## The density of states near the Fermi level, work function and surface energy of films that contain ruthenium, calculated

For 16 films that contain ruthenium, the table shows density of states near the Fermi level, work function and surface energy. These are results of PBE calculations run in VASP.

| crystal | crystal structure | film | DOS within 0.2 eV of the Fermi level (states/eV per atom) | work function (eV) | surface energy (J/m²) |
|---|---|---|---|---|---|
| LuRuS2(11-20) | R-3m | 7.7 Å | 0.69 | 3.945 | 0.724 |
| RuBiO3(11-20) | R3c | 5.8 Å | 0.67 | 4.286 | 0.681 |
| Al4CuRu(100) | I422 | 9.0 Å | 0.57 | 4.294 | 1.596 |
| TaNb3Ru4(010) | Cmmm | 18.0 Å | 0.88 | 4.374 | 2.820 |
| LuRu2Si2(100) | I4/mmm | 6.2 Å | 0.69 | 4.415 | 2.184 |
| IrRu2(100) | Immm | 6.8 Å | 1.42 | 4.433 | 2.922 |
| TiNbRu2(110) | P4/mmm | 8.7 Å | 0.75 | 4.435 | 2.248 |
| TiTaCoRu(110) | P4mm | 8.7 Å | 0.84 | 4.437 | 2.130 |
| CoIrRu(100) | Imm2 | 4.0 Å | 1.62 | 4.537 | 2.763 |
| RhRu(001) | C2/m | 18.5 Å | 1.33 | 4.605 | 2.564 |
| PdRuSi4(11-20) | R-3m | 8.1 Å | 0.43 | 4.614 | 1.129 |
| TaAlRu2(110) | P4/mmm | 8.8 Å | 0.59 | 4.660 | 2.369 |
| FeRu2Si(110) | Heusler | 6.3 Å | 0.99 | 4.727 | 2.172 |
| NiPdRuSi6(100) | I4mm | 5.9 Å | 0.41 | 4.731 | 1.190 |
| Al6CoNi3Ru2(010) | Cmmm | 12.5 Å | 0.45 | 4.845 | 1.796 |
| FeRu(110) | CsCl type | 6.3 Å | 1.43 | 4.851 | 2.360 |

The lowest density of states near the Fermi level is that of NiPdRuSi6(100), 0.41 states/eV per atom. The highest is that of CoIrRu(100), 1.62 states/eV per atom. On the whole, the density of states near the Fermi level is higher where the surface energy is higher. One exception: TaAlRu2(110) has a higher surface energy than TiTaCoRu(110), 2.369 J/m² against 2.130 J/m², but a lower density of states near the Fermi level, 0.59 states/eV per atom against 0.84 states/eV per atom.